Calculated density and mean nearest-neighbour distance for 14 crystals of space group Pna2_1 (PBE, VASP 6.6.1). The mean atomic mass needs no calculation beyond the formula.

| crystal | density (g/cm³) | mean nearest-neighbour distance (Å) | mean atomic mass (u) |
|---|---|---|---|
| CO2 | 3.1 | 1.39 | 14.67 |
| BeSiN2 | 3.2 | 1.75 | 16.28 |
| Li3CuF6 | 3.2 | 1.92 | 19.84 |
| SiO2 | 2.1 | 1.62 | 20.03 |
| ScBN2 | 3.7 | 1.70 | 20.95 |
| CuAsH2O4 | 3.3 | 1.38 | 25.56 |
| LiGaO2 | 4.0 | 1.90 | 27.17 |
| RbAlO2 | 3.7 | 2.07 | 36.11 |
| GaCuO2 | 5.5 | 1.90 | 41.32 |
| ScInO3 | 5.7 | 2.11 | 41.55 |
| CrInO3 | 6.5 | 2.03 | 42.96 |
| ZnSnN2 | 6.3 | 2.07 | 53.03 |
| GaInN2 | 6.4 | 2.02 | 53.14 |
| TiWC | 10.7 | 2.11 | 81.24 |

In crystals whose mean atomic mass is higher, the mean nearest-neighbour distance is mostly larger. CuAsH2O4 goes against this: its mean atomic mass is higher than that of BeSiN2 (25.56 u against 16.28 u), yet its mean nearest-neighbour distance of 1.38 Å is smaller than the 1.75 Å of BeSiN2.